# Calculated density of states near the Fermi level and defect formation energy for point defects in crystals that contain cobalt

I ran PBE calculations in the unnamed plane-wave code for 17 point defects in crystals that contain cobalt and collected their density of states near the Fermi level and defect formation energy in the table below.

\begin{tabular}{lrrrr}
\hline
crystal & crystal structure & defect & DOS within 0.4 eV of the Fermi level (states/eV per atom) & defect formation energy (eV) \\
\hline
LiCo2O4 & P2/m & Co vacancy (site 1 of 2), cell of 27 atoms & 0.5 & 3.621 \\
MnFe2Co6Si3 & I4/mmm & Mn-on-Co antisite (next to 2 Fe, 2 Mn and 4 Si), cell of 24 atoms & 0.6 & 0.197 \\
Fe4Co & I4/m & Fe-on-Co antisite, cell of 25 atoms & 0.8 & 0.239 \\
Al6CoIr5 & Cmmm & Al-on-Ir antisite (site 3 of 3), cell of 36 atoms & 0.3 & 2.266 \\
FeCo & R-3m & Co vacancy, cell of 31 atoms & 1.2 & 1.917 \\
Co2Ni3Si10 & R-3m & Si interstitial, cell of 46 atoms & 0.2 & 3.723 \\
MnCo2Ni & Pmm2 & Co vacancy (next to 6 Co, 4 Mn and 2 Ni), cell of 31 atoms & 1.4 & 1.747 \\
CoNiGe2 & Pmn2\_1 & Ni-on-Co antisite, cell of 32 atoms & 0.4 & -0.236 \\
ZrCo2Si2 & Fmmm & Zr vacancy, −1\% biaxial strain in the (110) plane, cell of 24 atoms & 0.6 & 4.174 \\
CoCuSi4 & R-3m & Co interstitial, cell of 25 atoms & 0.3 & -0.506 \\
Al4CoCu2Ir & Cmm2 & Al-on-Co antisite, cell of 32 atoms & 0.3 & 2.988 \\
ScTaCo2 & P4/mmm & H interstitial, cell of 33 atoms & 0.8 & -0.489 \\
Al3FeCo4 & Im-3m & Co-on-Al antisite, cell of 32 atoms & 0.6 & 1.669 \\
Ti2CoIr & P4/mmm & Co vacancy, cell of 31 atoms & 0.9 & 1.309 \\
ScTaFeCo & P4mm & Co-on-Ta antisite, cell of 32 atoms & 0.7 & 1.137 \\
CoO & R-3m & O vacancy, cell of 27 atoms & 1.0 & 2.305 \\
CoNi4Si10 & Immm & Si vacancy (next to 1 Co and 3 Ni), cell of 29 atoms & 0.3 & 1.254 \\
\hline
\end{tabular}

Of all entries, the Zr vacancy in ZrCo2Si2 comes out with the highest defect formation energy (4.174 eV). The lowest defect formation energy is that of the Co interstitial in CoCuSi4, at −0.506 eV. In this set, knowing the density of states near the Fermi level of a crystal tells me little about its defect formation energy.